**Calculated volume per atom and density: crystals of space group R3m that contain arsenic**

In SIESTA, we ran LDA calculations on 8 crystals of space group R3m that contain arsenic. The table holds the resulting volume per atom and density. The mean atomic mass in the table is not a result of the calculations. It follows directly from the chemical formula.

```
crystal   volume per atom (Å³)  mean atomic mass (u)  density (g/cm³)
GaBBiAs                 20.352                  91.1             7.43
TlBAsP                  19.552                  80.3             6.82
SnPbAsP                 30.976                 108.0             5.79
GaIn3As4                26.563                  89.2             5.58
GaInAs2                 25.036                  83.6             5.54
InBAsP                  18.960                  57.9             5.07
GaBAsP                  16.681                  46.6             4.64
AlGaAsP                 21.301                  50.7             3.95
```

The largest volume per atom in the table belongs to SnPbAsP and the smallest volume per atom to GaBAsP. As a tendency, a crystal with a larger volume per atom also has a higher mean atomic mass. GaInAs2 and GaBBiAs go against this tendency. The volume per atom is 25.036 Å³ for GaInAs2 and 20.352 Å³ for GaBBiAs, so it is larger for GaInAs2, but the mean atomic mass of GaInAs2 is lower: 83.6 u compared with 91.1 u. AlGaAsP is another exception. Its volume per atom of 21.301 Å³ is larger than the value of 19.552 Å³ for TlBAsP, yet its mean atomic mass, 50.7 u, is lower than that of TlBAsP (80.3 u). The series GaBAsP 16.681 Å³, InBAsP 18.960 Å³, TlBAsP 19.552 Å³ replaces one element by the next one down its group, and each replacement raises the volume per atom.